Volume per atom and formation energy for a set of crystals of three elements

For 10 crystals of three elements, the volume per atom and formation energy were calculated with PBE, using VASP 6.6.1, and are collected in the table that follows.

```
crystal    structure  volume per atom (Å³)  formation energy (eV/atom)
MgHfZn4        F-43m                  16.6                      −0.069
VBiO3           P4mm                  12.6                      −1.677
BaNi8As4        I4/m                  15.1                      −0.430
Sn2Sb2Se5         Cm                  29.4                      −0.308
NdFe10W2        Immm                  13.6                       0.034
CrW3O12          R-3                  12.9                      −1.881
V4CuAs        P4/mcc                  13.8                       0.004
BaFe2P4         Fddd                  17.5                      −0.624
Ho4FeAs       P4/mcc                  24.3                      −0.410
Nb6ZnSn         Pm-3                  18.1                      −0.053
```

No consistent connection between the formation energy and the volume per atom can be discerned in these data.